Below are defect formation energy and maximum gap near the Fermi level of 19 point defects in crystals that contain oxygen. None of the values is measured. They were computed in VASP 6.6.1 with r2SCAN.

| crystal | crystal structure | defect | defect formation energy (eV) | max. gap near the Fermi level (eV) |
|---|---|---|---|---|
| LaBi2ClO4 | P4/mmm | La-on-Bi antisite, cell of 32 atoms | -6.164 | 2.20 |
| LiBiO3 | R-3 | Li interstitial, cell of 41 atoms | -2.637 | 1.60 |
| VSO5 | P4/n | H interstitial, cell of 29 atoms | -0.424 | 1.44 |
| K3NbO8 | I-42m | O vacancy (3-fold site), cell of 23 atoms | -0.084 | 3.21 |
| ZrHfGe2O8 | I-4 | F interstitial, cell of 25 atoms | 1.629 | 3.77 |
| TiO2 | P4_2/mnm | O interstitial, cell of 25 atoms | 2.100 | 2.45 |
| Na3BiO4 | P2/c | O vacancy (4-fold site), cell of 31 atoms | 2.642 | 1.08 |
| WMoO6 | P4cc | O vacancy (next to 1 Mo), cell of 31 atoms | 2.819 | 1.39 |
| HfWO5 | C2/m | Xe interstitial, cell of 29 atoms | 3.441 | 1.87 |
| AgReO4 | I4_1/a | O vacancy, cell of 23 atoms | 3.705 | 1.72 |
| Sr2MnO4 | I4/mmm | Mn-on-Sr antisite, cell of 28 atoms | 3.949 | 0.31 |
| K2CO3 | C2/c | Cu interstitial, cell of 37 atoms | 4.155 | 1.49 |
| ScZn3AlO6 | R3m | O vacancy (site 2 of 6), cell of 32 atoms | 4.179 | 2.98 |
| Ti2SnPb3O9 | Cm | Pb vacancy (3-fold site), cell of 44 atoms | 4.558 | 2.03 |
| AlGaIn2O6 | P-6m2 | O vacancy (next to 1 Ga and 3 In), cell of 29 atoms | 4.917 | 0.91 |
| MgZnSiO4 | Imma | O vacancy (next to 1 Mg, 1 Si and 2 Zn), cell of 27 atoms | 5.668 | 1.75 |
| InBO3 | R-3c | O vacancy, cell of 39 atoms | 5.947 | 2.74 |
| MnNiHO3 | Cmc2_1 | Mn vacancy, cell of 23 atoms | 6.321 | 0.57 |
| LaYO3 | P3m1 | O vacancy (4-fold site), cell of 29 atoms | 7.080 | 3.32 |

No clear trend links the maximum gap near the Fermi level to the defect formation energy here. The maximum gap near the Fermi level spans from 0.31 eV for the Mn-on-Sr antisite in Sr2MnO4 to 3.77 eV for the F interstitial in ZrHfGe2O8.

Defects are treated as neutral. The reference for exchanged atoms is the pure elements.